**Calculated minimum direct gaps for crystals that contain rubidium**

ABINIT 10.8.3 was used to calculate minimum direct gaps at the PBEsol level for 9 crystals that contain rubidium, and the table reports the values obtained. Atomic positions and cell parameters were taken from a preceding PBE relaxation. The column for mean atomic mass is derived from the composition alone. These results do not establish that all listed crystals can be made, and some of them exist only on paper.

| crystal | structure | minimum direct gap (eV) | mean atomic mass (u) |
|---|---|---|---|
| CsRbMg2Cl6 | P-6m2 | 4.83 | 48.0 |
| Rb5ICl4 | P4/mmm | 3.76 | 69.6 |
| CsRbMg2I6 | P-6m2 | 3.09 | 102.8 |
| RbAgBr2 | P-3m1 | 2.11 | 88.3 |
| RbAgI2 | P-3m1 | 2.11 | 111.8 |
| Rb3NbSe4 | I-42m | 2.03 | 83.1 |
| RbAuSe | Cmcm | 1.82 | 120.5 |
| Rb2PtS2 | Immm | 1.71 | 86.0 |
| Rb2Na2PBr | P4mm | 0.16 | 54.6 |

The largest minimum direct gap in the table belongs to CsRbMg2Cl6 (4.83 eV), the smallest to Rb2Na2PBr (0.16 eV). No clear relation between mean atomic mass and minimum direct gap is seen in this table.